### Lattice parameter a, elastic constant C11 and transverse speed of sound of crystals of the Cu3Au type

This entry covers 10 crystals of the Cu3Au type. Their lattice parameter a, elastic constant C11 and transverse speed of sound come from PET-OMat-S calculations run in UPET.

\begin{tabular}{lrrr}
\hline
crystal & a (Å) & C11 (GPa) & transverse speed of sound (km/s) \\
\hline
Li3Cu & 3.92 & 24 & 1.750 \\
Fe3Ag & 3.77 & 136 & 1.855 \\
ZnAu3 & 4.10 & 137 & 1.040 \\
Fe3Au & 3.77 & 147 & 1.859 \\
Co3Pt & 3.65 & 200 & 2.815 \\
Pd3Pt & 3.94 & 212 & 1.792 \\
Ni3Sn & 3.72 & 235 & 2.805 \\
Co3Pd & 3.65 & 239 & 3.012 \\
Co3Ni & 3.51 & 250 & 3.255 \\
ZrIr3 & 3.98 & 401 & 2.959 \\
\hline
\end{tabular}

Looking at the elastic constant C11, Li3Cu is at the low end of the table with 24 GPa and ZrIr3 at the high end with 401 GPa. Crystals with a higher elastic constant C11 mostly have a higher transverse speed of sound as well. Pd3Pt does not fit this tendency. Its elastic constant C11 is higher than that of Fe3Au (212 GPa against 147 GPa), yet its transverse speed of sound is lower (1.792 km/s against 1.859 km/s). In the series Co3Ni 250 GPa, Co3Pd 239 GPa, Co3Pt 200 GPa, only one element changes, moving down its group, and the elastic constant C11 goes down at every step.